Here we compare 9 crystals that contain tungsten by their volume per atom, formation energy and density of states near the Fermi level. The values are not measured but calculated, with PBEsol in VASP 6.6.1.

| crystal | volume per atom (Å³) | formation energy (eV/atom) | DOS within 0.2 eV of the Fermi level (states/eV per atom) |
|---|---|---|---|
| V3W2C5 (I-4m2) | 11.782 | 0.28 | 0.643 |
| WP (wurtzite) | 15.862 | 0.07 | 0.654 |
| TiW7 (P-4m2) | 15.906 | 0.05 | 0.659 |
| HfW2Si3Ge3 (I4mm) | 14.859 | −0.28 | 0.238 |
| HfTa2WSi4 (Pm) | 15.225 | −0.46 | 0.483 |
| Nb3WC2 (Cm) | 13.378 | −0.47 | 0.390 |
| TaW2N3 (Cm) | 10.275 | −0.65 | 0.424 |
| ZrTi2WC4 (I-4m2) | 10.623 | −0.69 | 0.317 |
| TiWO4 (I-4m2) | 10.839 | −2.49 | 0.304 |

On the whole, the formation energy is higher where the density of states near the Fermi level is higher, though the tendency is not without exceptions. Compare TaW2N3 with HfW2Si3Ge3. The density of states near the Fermi level of TaW2N3 is 0.424 states/eV per atom, that of HfW2Si3Ge3 0.238 states/eV per atom, and yet the formation energy of TaW2N3 (−0.65 eV/atom) is lower than that of HfW2Si3Ge3 (−0.28 eV/atom). Looking down the column for density of states near the Fermi level, we find the highest value for TiW7 (0.659 states/eV per atom) and the lowest for HfW2Si3Ge3 (0.238 states/eV per atom).